Table of distance to the site's neighbours, change in volume per atom and maximum atomic spin moment: point defects in crystals that contain yttrium

Listed here are the distance to the site's neighbours, change in volume per atom and maximum atomic spin moment of 8 point defects in crystals that contain yttrium, as obtained from PBEsol calculations run in the unnamed code.

| crystal | crystal structure | defect | mean distance to neighbours (Å) | change in volume (%) | max. spin moment of an atom (μB) |
|---|---|---|---|---|---|
| YPO4 | I4_1/amd | F-doped, cell of 36 atoms | 2.1297 | 1.77 | 0.122 |
| YAlO3 | Pnma | Sn-doped, cell of 40 atoms | 2.1492 | 4.94 | 0.224 |
| YScInN3 | I4mm | Si-doped, cell of 30 atoms | 2.5865 | 6.16 | 0.235 |
| YN | P6_3/mmc | Si-doped, cell of 48 atoms | 2.6159 | 2.42 | 0.274 |
| Y2Ti2O7 | Fd-3m | P-doped, cell of 44 atoms | 2.3933 | 4.71 | 0.332 |
| YTaO4 | C2/c | 12.5% Mo | 1.8760 | -0.08 | 0.508 |
| La5YO9 | Cm | N-doped, cell of 30 atoms | 2.4582 | 0.37 | 0.606 |
| GdY5 | Amm2 | 16.7% Sc | 3.4950 | -0.63 | 7.301 |

- On the whole, a larger maximum atomic spin moment goes together with a smaller change in volume per atom in this table.
- The tendency does not hold for Si-doped YScInN3 and F-doped YPO4. With 0.235 μB against 0.122 μB, Si-doped YScInN3 has the larger maximum atomic spin moment, but with 6.16 % against 1.77 %, its change in volume per atom is larger.
- The largest change in volume per atom in the table belongs to Si-doped YScInN3, at 6.16 %. The smallest belongs to GdY5 with 16.7% Sc, at -0.63 %.